The table below lists the volume per atom and density of 18 crystals with the hcp structure, as calculated with PBEsol+D3(BJ)+ATM in GPAW.

| crystal | volume per atom (Å³) | density (g/cm³) |
|---|---|---|
| Co | 10.18 | 9.6 |
| Cu | 11.10 | 9.5 |
| Ru | 13.06 | 12.9 |
| Rh | 13.44 | 12.7 |
| Zn | 13.64 | 8.0 |
| Ir | 13.89 | 23.0 |
| Pd | 14.30 | 12.4 |
| Pt | 14.83 | 21.8 |
| Al | 15.79 | 2.8 |
| Ti | 16.00 | 5.0 |
| Ag | 16.19 | 11.1 |
| Au | 16.88 | 19.4 |
| Ta | 17.69 | 17.0 |
| Hf | 21.11 | 14.0 |
| Zr | 21.60 | 7.0 |
| In | 24.56 | 7.8 |
| Sb | 24.89 | 8.1 |
| Pb | 28.27 | 12.2 |

The highest density in the table belongs to Ir (23.0 g/cm³), the lowest to Al (2.8 g/cm³). For this set of crystals, knowing the volume per atom gives little indication of the density. The relation used here is that density equals mean atomic mass divided by volume per atom. Expressed in u and Å³, this ratio is multiplied by 1.6605 to give g/cm³. The volume per atom hardly distinguishes Zn (13.64 Å³) from Ir (13.89 Å³), whereas the density does, being 8.0 g/cm³ for the former and 23.0 g/cm³ for the latter.